Calculated values of electron affinity and ionisation energy are given below for 8 sheets that contain zirconium. All were obtained with r2SCAN+rVV10 in VASP. The crystal structures had been relaxed beforehand with PBE+D3(BJ).

| crystal | form | electron affinity (eV) | ionisation energy (eV) |
|---|---|---|---|
| ZrHf2Te2Se4 | single layer | 4.97 | 5.02 |
| ZrHf3Se8 | 2 layers | 5.14 | 5.81 |
| ZrSeS | 2 layers | 5.82 | 6.74 |
| ZrMoS4 | single layer | 6.30 | 6.32 |
| ZrSe3 | 2 layers | 5.36 | 5.43 |
| ZrHfTeSe3 | single layer | 5.02 | 5.12 |
| ZrS2 | 2 layers | 5.35 | 6.69 |
| ZrSe2 | single layer | 5.20 | 5.87 |

Crystals with a higher ionisation energy tend to have a larger electron affinity as well, though not without exceptions. An exception is seen for ZrSe2 and ZrSe3: ZrSe2 has the higher ionisation energy of the two (5.87 eV against 5.43 eV), yet its electron affinity is smaller (5.20 eV against 5.36 eV). If the table is divided, the 3 crystals that contain sulfur give a mean electron affinity of 5.82 eV, and the others give 5.14 eV.